# Calculated values: volume per atom and band gap of crystals that contain boron

The following 12 crystals that contain boron are shown with volume per atom and band gap. The calculations used RPBE and were run in GPAW. Unlike the other values, the mean atomic mass follows directly from the formula.

```
crystal            volume per atom (Å³)  band gap (eV)  mean atomic mass (u)
Y2Re4Si2BC (C2/m)                16.234          0.000                 100.2
YRe2SiB (Cmcm)                   16.419          0.000                 100.0
BSb (CsCl type)                  16.623          0.000                  66.3
Ga2BSbP2 (P3m1)                  21.163          0.000                  55.7
B2SbAs (P-4m2)                   16.367          0.891                  54.6
ZrAlAg2BO6 (R3m)                 14.270          0.999                  40.1
AlGa2BP4 (Pm)                    18.990          0.800                  37.6
ScAlGaBP4 (Pm)                   19.769          0.849                  34.5
BP (wurtzite)                    11.986          1.216                  20.9
ScBO3 (R-3c)                     10.534          4.125                  20.8
Ge2B13 (R-3m)                     9.522          0.000                  19.1
AlB3N4 (P-43m)                    7.208          3.628                  14.4
```

Most pairs of crystals follow one pattern. The one with the higher mean atomic mass has the smaller band gap. One exception is B2SbAs against Ge2B13. B2SbAs has the higher mean atomic mass (54.6 u against 19.1 u), but its band gap is larger: 0.891 eV against 0.000 eV. BP and ScBO3 have nearly the same mean atomic mass, 20.9 u and 20.8 u. Their band gap differs clearly, 1.216 eV against 4.125 eV.